## Films that contain silicon: calculated ionisation energy and band gap

Listed below are 10 films that contain silicon together with their ionisation energy and band gap, as calculated with PBE+D3(BJ) in VASP. All structures were first relaxed with PBEsol and then used as they were.

| crystal | crystal structure | film | ionisation energy (eV) | band gap (eV) |
|---|---|---|---|---|
| SiGeSn(001) | C2/m | 16.0 Å, H-capped | 4.6 | 0.6 |
| SnGeSiC(11-20) | P3m1 | 7.4 Å | 4.5 | 0.3 |
| Al2SiGeO7(010) | Cm | 3.9 Å | 5.7 | 1.2 |
| SiO2(100) | Pna2_1 | 10.2 Å | 6.9 | 2.4 |
| SiC(110) | zinc blende | 7.7 Å, H-capped | 5.1 | 2.1 |
| SiGeO4(001) | C2 | 19.0 Å | 8.3 | 2.8 |
| SiGeAs2O(010) | Cc | 12.7 Å | 5.2 | 0.9 |
| Si3N4(0001) | – | 7 Å, N at the surface | 5.8 | 1.9 |
| Si2GeN4(010) | P2_1/m | 4.4 Å | 5.9 | 0.7 |
| SnSiO4(010) | Cmmm | 12.9 Å | 7.2 | 1.5 |

The band gap is largest for SiGeO4(001) (2.8 eV) and smallest for SnGeSiC(11-20) (0.3 eV). On the whole, the band gap is larger in crystals whose ionisation energy is higher, although not in every case. Compare Si2GeN4(010) with SiC(110). Although Si2GeN4(010) has the higher ionisation energy (5.9 eV versus 5.1 eV), its band gap of 0.7 eV is smaller than that of SiC(110), which is 2.1 eV.